## A comparison of density of states near the Fermi level, change in volume per atom and distance to the site's neighbours across point defects in crystals that contain vanadium

Listed below are the density of states near the Fermi level, change in volume per atom and distance to the site's neighbours of 7 point defects in crystals that contain vanadium, each of them calculated at the HSE06 level with the unnamed plane-wave code.

```json
[
  {"crystal": "V3Pd", "crystal structure": "Pm-3n", "defect": "Ti-doped, cell of 32 atoms", "DOS within 0.4 eV of the Fermi level (states/eV per atom)": 0.84, "change in volume (%)": 0.681, "mean distance to neighbours (Å)": 2.7982},
  {"crystal": "V3Sn", "crystal structure": "Pm-3n", "defect": "Ti-doped, cell of 32 atoms", "DOS within 0.4 eV of the Fermi level (states/eV per atom)": 0.88, "change in volume (%)": 0.876, "mean distance to neighbours (Å)": 2.8928},
  {"crystal": "V3Ir", "crystal structure": "Pm-3n", "defect": "25% Pt", "DOS within 0.4 eV of the Fermi level (states/eV per atom)": 0.57, "change in volume (%)": 0.526, "mean distance to neighbours (Å)": 2.6636},
  {"crystal": "V", "crystal structure": "bcc", "defect": "Ag-doped, cell of 54 atoms", "DOS within 0.4 eV of the Fermi level (states/eV per atom)": 1.11, "change in volume (%)": 0.632, "mean distance to neighbours (Å)": 2.7351},
  {"crystal": "V3Ge", "crystal structure": "Pm-3n", "defect": "Sn-doped, cell of 32 atoms", "DOS within 0.4 eV of the Fermi level (states/eV per atom)": 0.80, "change in volume (%)": 1.488, "mean distance to neighbours (Å)": 2.7386},
  {"crystal": "V2AuPdS4", "crystal structure": "P-3m1", "defect": "Ta-doped, cell of 32 atoms", "DOS within 0.4 eV of the Fermi level (states/eV per atom)": 0.24, "change in volume (%)": 1.893, "mean distance to neighbours (Å)": 2.4018},
  {"crystal": "VB2", "crystal structure": "P6/mmm", "defect": "Mo-doped, cell of 24 atoms", "DOS within 0.4 eV of the Fermi level (states/eV per atom)": 0.27, "change in volume (%)": 1.789, "mean distance to neighbours (Å)": 2.3171}
]
```

- Within this set, Ag-doped V has the highest density of states near the Fermi level, at 1.11 states/eV per atom, whereas Ta-doped V2AuPdS4 has the lowest density of states near the Fermi level, at 0.24 states/eV per atom.
- The density of states near the Fermi level and the distance to the site's neighbours broadly move together in this set, so that crystals with a higher density of states near the Fermi level mostly show a larger distance to the site's neighbours as well.
- An exception can be seen in Ag-doped V compared with Ti-doped V3Pd, since Ag-doped V has a higher density of states near the Fermi level (1.11 states/eV per atom as opposed to 0.84 states/eV per atom) but a smaller distance to the site's neighbours (2.7351 Å as opposed to 2.7982 Å).